# The Debye temperature and shear modulus of crystals that contain iridium

Calculations with PBEsol in GPAW give the Debye temperature and shear modulus of the 19 crystals that contain iridium listed in the table below.

| crystal | structure | elastic Debye temperature (K) | shear modulus (GPa) |
|---|---|---|---|
| TiAlIrRu | F-43m | 492.72 | 141.36 |
| CoIr | P4/mmm | 479.85 | 190.95 |
| NiIrRu2 | P-6m2 | 453.15 | 148.87 |
| NiIr | P4/mmm | 424.06 | 146.98 |
| Al2CuIr | P4/mmm | 406.25 | 81.13 |
| TiTaIrMo | F-43m | 396.66 | 123.00 |
| Al3Ir | Cu3Au type | 395.01 | 65.57 |
| ZrTiIrMo | F-43m | 371.06 | 87.19 |
| TaCuIr2 | P4/mmm | 365.82 | 130.28 |
| NiIrGe2 | Pmc2_1 | 350.35 | 74.97 |
| AlCuIr | Pmmm | 332.83 | 61.66 |
| TaIr | P4/mmm | 330.98 | 122.12 |
| NaIrS2 | P-3m1 | 316.65 | 40.49 |
| InIr3 | Cu3Au type | 305.43 | 96.57 |
| Ir3Sn2S2 | R-3m | 302.97 | 66.47 |
| Ta2IrW | P4/mmm | 292.67 | 92.47 |
| LiIn2Ir | Heusler | 265.11 | 43.85 |
| Hg2Ir | P4/mmm | 223.60 | 53.50 |
| AlCuIr | half-Heusler | 123.10 | 8.31 |

The highest Debye temperature in the table belongs to TiAlIrRu (492.72 K), the lowest to AlCuIr (half-Heusler) (123.10 K). As a broad tendency, the crystals with the higher Debye temperature are also those with the higher shear modulus, but the tendency admits exceptions. Al3Ir is an exception: its Debye temperature is higher than that of InIr3 (395.01 K against 305.43 K), yet its shear modulus is lower, 65.57 GPa against 96.57 GPa.